The table below lists the mean nearest-neighbour distance and maximum zone-centre phonon frequency without LO shift of 11 crystals that contain phosphorus, all calculated with SCAN in VASP 6.6.1.

```
crystal      structure  mean nearest-neighbour distance (Å)  max. phonon at Γ, no LO shift (cm⁻¹)
Al2InAsP2        I-4m2                                2.420                                 432.3
Al2BAsP2         I-4m2                                2.233                                 649.9
BP            wurtzite                                1.953                                 822.1
BP         zinc blende                                1.959                                 837.1
InBPN             P3m1                                1.818                                 910.7
SnP          rock salt                                2.778                                 124.7
AlP        zinc blende                                2.367                                 440.0
Al2GaAsP2        I-4m2                                2.382                                 450.2
In4As3P          P-43m                                2.593                                 294.7
MgBe2P2          P-3m1                                2.294                                 531.5
Ga2SbP           P-4m2                                2.467                                 337.4
```

In general, the mean nearest-neighbour distance falls as the maximum zone-centre phonon frequency without LO shift rises, though not in every case. A case that does not fit is the comparison of BP (zinc blende) (maximum zone-centre phonon frequency without LO shift 837.1 cm⁻¹, mean nearest-neighbour distance 1.959 Å) with BP (wurtzite) (maximum zone-centre phonon frequency without LO shift 822.1 cm⁻¹, mean nearest-neighbour distance 1.953 Å), where the higher maximum zone-centre phonon frequency without LO shift is accompanied by a larger mean nearest-neighbour distance. For the 4 entries that contain boron, the maximum zone-centre phonon frequency without LO shift averages 805.0 cm⁻¹. The corresponding mean for the other entries is 373.0 cm⁻¹.